**Crystals that contain copper: density of states near the Fermi level and Fermi velocity**

For 8 crystals that contain copper, we calculated the density of states near the Fermi level and Fermi velocity. The calculations used WC and were carried out in FLEUR MaX-R8.1. These calculations start from structures relaxed with PBE. The calculations did not produce the mean atomic mass. It follows from the formula of each crystal.

| crystal | structure | mean atomic mass (u) | DOS within 0.2 eV of the Fermi level (states/eV per atom) | mean Fermi velocity (×10⁵ m/s) |
|---|---|---|---|---|
| CuAgSnBi | P3m1 | 124.8 | 0.404 | 8.155 |
| NiCuAgBi | F-43m | 109.8 | 0.345 | 6.018 |
| AlCuAgPt | Pmmm | 98.4 | 0.382 | 6.927 |
| AlCu2Pt | P2/m | 87.3 | 0.347 | 6.431 |
| Al2CuPt | Cm | 78.1 | 0.262 | 7.760 |
| YCu | CsCl type | 76.2 | 0.597 | 5.729 |
| NiCu | R-3m | 61.1 | 0.911 | 3.349 |
| CoNi2Cu | P-6m2 | 60.0 | 1.203 | 2.818 |

There is a clear tendency here. The density of states near the Fermi level is usually lower when the Fermi velocity is higher. CuAgSnBi and NiCuAgBi break the pattern. The Fermi velocity of CuAgSnBi, 8.155 ×10⁵ m/s, is higher than the 6.018 ×10⁵ m/s of NiCuAgBi. Even so, its density of states near the Fermi level is higher: 0.404 states/eV per atom against 0.345 states/eV per atom. The 3 crystals that contain nickel have a mean density of states near the Fermi level of 0.820 states/eV per atom. The others average 0.398 states/eV per atom.